The Fermi velocity and maximum atomic spin moment shown below were computed for 17 crystals of three elements using PBEsol in FLEUR MaX-R8.1. The crystal structures entering these calculations had been relaxed with PBE in a prior step. Unlike the other columns, the mean atomic mass is fixed by the formula and needs no calculation.

```
crystal           mean Fermi velocity (×10⁵ m/s)  max. spin moment of an atom (μB)  mean atomic mass (u)
CdFeCo2 (P4/mmm)                           2.526                              2.70                 71.53
Co2NiIr (Pmmm)                             2.371                              1.57                 92.19
CoNi2Mo (F-43m)                            1.810                              0.69                 68.07
MnFeCo2 (P2/m)                             2.571                              2.52                 57.16
VCdN2 (R-3m)                               2.025                              0.75                 47.84
VWN2 (P4/mmm)                              4.214                              0.78                 65.70
CoCuPt2 (Pmmm)                             3.334                              2.05                128.16
CoCuPt (P3m1)                              3.565                              1.84                105.85
FeCo2Pd (P4mm)                             3.347                              2.83                 70.03
FeCoPt2 (Pmmm)                             2.993                              2.93                126.23
MnCdTe2 (P4/mmm)                           5.718                              4.35                105.64
Co2IrRu (C2/m)                             3.307                              1.25                102.79
Al2CoPt (P4/mmm)                           5.732                              0.75                 76.99
Mn2ZnNi (P4/mmm)                           3.241                              3.33                 58.49
NbMnP2 (P-3m1)                             3.026                              1.98                 52.45
MnAl2Cu (P4/mmm)                           4.389                              2.20                 43.11
VMnSb2 (P-3m1)                             2.290                              3.00                 87.35
```

The highest Fermi velocity in the table belongs to Al2CoPt (5.732 ×10⁵ m/s), and the lowest to CoNi2Mo (1.810 ×10⁵ m/s). There is no evident connection here between the mean atomic mass and the Fermi velocity. Consider CoCuPt and MnCdTe2: their mean atomic masses nearly coincide (105.85 u and 105.64 u), whereas the Fermi velocity is 3.565 ×10⁵ m/s for the former and 5.718 ×10⁵ m/s for the latter. If we separate the 3 crystals that contain nickel from the rest, their mean Fermi velocity is 2.474 ×10⁵ m/s, against 3.503 ×10⁵ m/s for the others.